**Ruthenium-doped crystals: change in volume per atom, substitution energy and distance to the site's neighbours**

The following table covers 12 ruthenium-doped crystals. The change in volume per atom, substitution energy and distance to the site's neighbours given there were calculated in UPET 0.3.1 with PET-OMat-S.

```
crystal    crystal structure                      defect  change in volume (%)  substitution energy (eV)  mean distance to neighbours (Å)
GaP              zinc blende  Ru-doped, cell of 54 atoms                -0.330                      1.92                           2.2952
WMo3N4                 P-3m1  Ru-doped, cell of 32 atoms                -0.141                      1.93                           2.2272
Si                   diamond  Ru-doped, cell of 54 atoms                -0.016                      1.57                           2.3283
ScFeGe                 P-62m  Ru-doped, cell of 27 atoms                 0.273                     -0.45                           2.6356
FePd                    R-3m  Ru-doped, cell of 32 atoms                 0.439                      0.70                           2.7136
Co3Ni3Pt2               Pmmm  Ru-doped, cell of 32 atoms                 0.799                      0.62                           2.6118
AlFe3                  Fm-3m  Ru-doped, cell of 32 atoms                 0.938                      0.66                           2.5358
Fe7Co                  Im-3m  Ru-doped, cell of 32 atoms                 1.042                      0.56                           2.5062
Fe6Si                   R-3m  Ru-doped, cell of 28 atoms                 1.265                      0.73                           2.4997
Fe                       hcp  Ru-doped, cell of 36 atoms                 1.331                      0.26                           2.4798
CaFe2As2              I4/mmm  Ru-doped, cell of 25 atoms                 1.397                     -0.13                           2.4038
TaCo4Mo                F-43m  Ru-doped, cell of 24 atoms                 1.633                      0.26                           2.4108
```

In the table, Ru-doped WMo3N4 has the highest substitution energy and Ru-doped ScFeGe the lowest substitution energy, with values of 1.93 eV and -0.45 eV respectively. The substitution energy and the change in volume per atom tend to move in opposite directions: crystals with a higher substitution energy mostly show a smaller change in volume per atom. An exception can be seen in Ru-doped Fe6Si, whose substitution energy (0.73 eV) is higher than that of Ru-doped ScFeGe (-0.45 eV), while its change in volume per atom (1.265 %) is larger than that of Ru-doped ScFeGe (0.273 %). Taking separately the 7 crystals that contain iron, I find a mean substitution energy of 0.33 eV, compared with 1.26 eV for the other crystals.